The values in the table are the maximum atomic spin moment and distance to the site's neighbours of 9 point defects in crystals that contain nitrogen, each calculated with PBEsol in VASP 6.6.1.

```
crystal      crystal structure                             defect  max. spin moment of an atom (μB)  mean distance to neighbours (Å)
GaNO4                      I-4         Cd-doped, cell of 24 atoms                              0.11                            2.156
Sc4AlN5                   R-3m         Hg-doped, cell of 40 atoms                              0.12                            2.299
AlBN2                    P-4m2         Pb-doped, cell of 32 atoms                              0.14                            2.145
BN                           –  Si-doped, sheet, cell of 32 atoms                              0.24                            1.716
Si3Ge3N8                    Pm                            6.25% O                              0.30                            1.872
SiGe2Sn3N8                  Pm                            6.25% C                              0.34                            1.834
Si3N4                   P6_3/m                            6.25% C                              0.34                            1.803
TiSiGe2N4O2                 P1                              25% C                              0.36                            1.913
ZrHfVN3                   P3m1          W-doped, cell of 24 atoms                              0.48                            2.226
```

No crystal in the table exceeded the maximum atomic spin moment of W-doped ZrHfVN3, which came to 0.48 μB, and none fell below the 0.11 μB of Cd-doped GaNO4. No clear link between the maximum atomic spin moment and the distance to the site's neighbours emerged from these values. For the 4 crystals that contain silicon, the average maximum atomic spin moment was 0.34 μB. The remaining crystals averaged 0.22 μB.